The table holds calculated density of states near the Fermi level, mean nearest-neighbour distance and work function. It covers 14 films that contain iridium. The calculations used PBE in VASP.

| crystal | crystal structure | film | DOS within 0.2 eV of the Fermi level (states/eV per atom) | mean nearest-neighbour distance (Å) | work function (eV) |
|---|---|---|---|---|---|
| IrW(001) | Pmma | 19.4 Å | 0.764 | 2.73 | 5.070 |
| PtIr(100) | C2/m | 18.0 Å | 1.381 | 2.70 | 5.545 |
| HfIr3(111) | Cu3Au type | 4.6 Å | 0.808 | 2.69 | 4.546 |
| Nb2Zn3Ir3(111) | – | 9 Å, Ir at the surface | 0.723 | 2.66 | 5.050 |
| Zr2Al3Ir3(100) | – | 8 Å, Ir at the surface | 0.704 | 2.56 | 4.146 |
| Ni2AuIr(110) | Pmmm | 6.5 Å | 1.535 | 2.55 | 5.196 |
| CoIr(11-20) | R-3m | 6.7 Å | 1.479 | 2.51 | 4.631 |
| Co3Ir(0001) | P6_3/mmc | 4.1 Å | 1.044 | 2.46 | 5.104 |
| IrRuSi4(11-20) | R-3m | 8.0 Å | 0.604 | 2.42 | 4.779 |
| Co2Ir4P3(111) | – | 10 Å, Co at the surface | 0.851 | 2.37 | 4.221 |
| NiIrSiGe(100) | Pmn2_1 | 3.5 Å | 0.556 | 2.32 | 4.668 |
| Ir5S2O8(100) | – | 11 Å, S at the surface | 0.621 | 2.01 | 5.344 |
| IrO2(100) | – | 11 Å, O at the surface | 0.818 | 1.98 | 6.122 |
| IrWO4(010) | Cmmm | 13.5 Å | 0.362 | 1.98 | 4.902 |

No consistent relation between the density of states near the Fermi level and the work function appears in this set. The largest work function belongs to IrO2(100), at 6.122 eV. The smallest work function belongs to Zr2Al3Ir3(100), at 4.146 eV.